# Summary of minimum direct gap and formation energy for crystals that contain tellurium

For 14 crystals that contain tellurium, the minimum direct gap and formation energy were calculated with HSE06, using VASP 6.6.1. The results are given in the table below. The mean atomic mass in the table is not a result of the calculations. It follows directly from the formula.

\begin{tabular}{lrrr}
\hline
crystal & minimum direct gap (eV) & mean atomic mass (u) & formation energy (eV/atom) \\
\hline
Au2HgSiTe3S (Cm) & 0.84 & 129.68 & -0.16 \\
MgCd2Te3 (P3m1) & 1.91 & 105.32 & -0.73 \\
ZnCd4Te4Se (I-4m2) & 1.47 & 110.44 & -0.61 \\
Zn2Cd3Te3S2 (R3m) & 0.80 & 91.49 & -0.61 \\
SrGeTeO6 (P312) & 5.42 & 42.65 & -1.90 \\
AlCdAgTe3 (Cm) & 1.29 & 105.01 & -0.51 \\
MgAg2GeTe4 (I-42m) & 0.82 & 102.88 & -0.37 \\
Mg5TeSe4 (I4/m) & 2.45 & 56.50 & -1.29 \\
CaCu2Te2 (P-3m1) & 2.19 & 84.47 & -0.83 \\
GaInHgTe4 (I-4) & 1.38 & 127.93 & -0.41 \\
Ga2Ag2TeSe3 (C2) & 1.33 & 89.96 & -0.53 \\
SnPb5Te6 (C2/m) & 0.91 & 160.03 & -0.44 \\
Zn4CdTe4Se (Imm2) & 1.90 & 96.33 & -0.64 \\
Ba5TeSe4 (I4/m) & 2.77 & 113.01 & -2.24 \\
\hline
\end{tabular}

The formation energy and the minimum direct gap mostly move in opposite directions. A crystal with a higher formation energy usually has a smaller minimum direct gap. One exception: GaInHgTe4 has a higher formation energy than Zn2Cd3Te3S2 (−0.41 eV/atom against −0.61 eV/atom), while the minimum direct gap of GaInHgTe4 is larger (1.38 eV against 0.80 eV). Of the crystals in the table, Au2HgSiTe3S has the highest formation energy, at −0.16 eV/atom, and Ba5TeSe4 has the lowest, at −2.24 eV/atom.